This table gives calculated values of the density of states near the Fermi level, formation energy and mean nearest-neighbour distance for 9 crystals that contain titanium. The calculations were carried out with PBEsol in VASP 6.6.1.

| crystal | DOS within 0.2 eV of the Fermi level (states/eV per atom) | formation energy (eV/atom) | mean nearest-neighbour distance (Å) |
|---|---|---|---|
| TiCdPd2 (P4/mmm) | 0.8 | -0.51 | 2.70 |
| TiCo3Ru3Mo (P4mm) | 1.1 | -0.13 | 2.54 |
| TiAl2Cu (Pmn2_1) | 0.5 | -0.30 | 2.59 |
| Ti2VMo2N5 (I4mm) | 0.5 | -1.15 | 2.08 |
| LaTi2SbO6 (Cm) | 0.1 | -2.72 | 2.00 |
| HfTiNO (R3m) | 0.4 | -2.24 | 2.15 |
| TiNb4C2N3 (R3m) | 0.4 | -1.11 | 2.17 |
| TiWMoSi3 (Amm2) | 0.2 | -0.38 | 2.62 |
| HfTiSe4 (R-3m) | 0.6 | -0.90 | 2.60 |

- In general, the formation energy is higher where the mean nearest-neighbour distance is larger, with some exceptions.
- Not every pair follows this rule. With 2.70 Å against 2.54 Å, TiCdPd2 has a larger mean nearest-neighbour distance than TiCo3Ru3Mo, but its formation energy is lower: -0.51 eV/atom compared with -0.13 eV/atom.
- Of all the entries, LaTi2SbO6 shows the smallest mean nearest-neighbour distance and TiCdPd2 the largest, with values of 2.00 Å and 2.70 Å respectively.